Crystals of space group Cmmm compared by volume per atom, density of states near the Fermi level and density

Below are the volume per atom, density of states near the Fermi level and density of 16 crystals of space group Cmmm. All values come from vdW-DF-cx calculations run in SIESTA.

```
crystal  volume per atom (Å³)  DOS within 0.2 eV of the Fermi level (states/eV per atom)  density (g/cm³)
TiNbO4                 11.129                                                       0.56             5.09
TiTaSi2                15.172                                                       0.53             7.80
VAl                    14.050                                                       0.62             4.60
GaInO2                 18.082                                                       0.11             4.97
ZrHfN                  15.575                                                       0.47            10.08
Al3Ir5                 13.961                                                       0.77            15.49
TiIrO4                 10.624                                                       0.37             7.92
NbV                    15.491                                                       1.55             7.71
TiNbSi2                15.178                                                       0.51             5.39
Al3Pt5                 14.643                                                       0.31            14.97
TiVSi2                 13.643                                                       0.64             4.72
TaV                    15.627                                                       1.64            12.32
ZrTiSi2                16.194                                                       0.54             5.01
Al3Au5                 16.464                                                       0.23            13.44
ZrV                    17.526                                                       1.76             6.73
HfTiSi2                15.960                                                       0.50             7.35
```

- For the density, the range runs from 4.60 g/cm³ for VAl up to 15.49 g/cm³ for Al3Ir5.
- Comparing the density with the density of states near the Fermi level across the table shows no clear pattern.
- The series TiVSi2 4.72 g/cm³, TiNbSi2 5.39 g/cm³, TiTaSi2 7.80 g/cm³ differs in one element only, taken further down the same group each time. The density goes up at each step.
- For TiTaSi2 the density is 7.80 g/cm³ and for NbV it is 7.71 g/cm³, which is nearly the same. The densities of states near the Fermi level differ clearly, though, at 0.53 states/eV per atom and 1.55 states/eV per atom.
- If we take only the 4 crystals that contain aluminium, the mean density is 12.12 g/cm³. For the rest it is 7.09 g/cm³.